The values in this table come from r2SCAN calculations in the unnamed code and cover the minimum direct gap, density, volume per atom and shortest interatomic distance of 6 elemental crystals.

```
crystal	structure	minimum direct gap (eV)	density (g/cm³)	volume per atom (Å³)	shortest distance (Å)
C	diamond	5.90	3.5	5.64	1.54
S	P3_221	2.50	2.0	26.07	2.06
Si	diamond	2.74	2.3	20.17	2.36
Si	P6_3/mmc	1.36	2.3	20.16	2.35
Te	P3_121	0.60	5.8	36.44	2.83
Ge	diamond	0.35	5.3	22.84	2.46
```

Where the minimum direct gap is larger, the shortest interatomic distance is mostly smaller. Si (diamond) departs from this tendency: its minimum direct gap is larger than that of S (2.74 eV against 2.50 eV), yet its shortest interatomic distance is larger (2.36 Å against 2.06 Å). C marks the lower end of the shortest interatomic distance values with 1.54 Å, and Te the upper end with 2.83 Å.